Below are the formation energies of 7 crystals of space group P2_1. The calculations used PBE as implemented in CP2K. The column for mean atomic mass comes from the formula, not from the calculations.

```
crystal    mean atomic mass (u)  formation energy (eV/atom)
CoIrGe2                    99.1                      -0.080
PdPtGe2                   111.7                      -0.277
CoPtSi2                    77.5                      -0.362
CoNiSi2                    43.4                      -0.456
Co3NiSi4                   43.5                      -0.486
ZrSnTeS3                   72.3                      -0.676
MgZnSi2N4                  25.2                      -0.985
```

CoIrGe2 has the highest formation energy in the table, -0.080 eV/atom, and MgZnSi2N4 has the lowest formation energy, -0.985 eV/atom. Crystals with a higher formation energy mostly have a higher mean atomic mass as well. The tendency does not hold for CoNiSi2 and ZrSnTeS3. Although CoNiSi2 has a higher formation energy (-0.456 eV/atom against -0.676 eV/atom), its mean atomic mass of 43.4 u is lower than the 72.3 u of ZrSnTeS3. The mean formation energy is -0.346 eV/atom among the 4 crystals that contain cobalt and -0.646 eV/atom among the rest.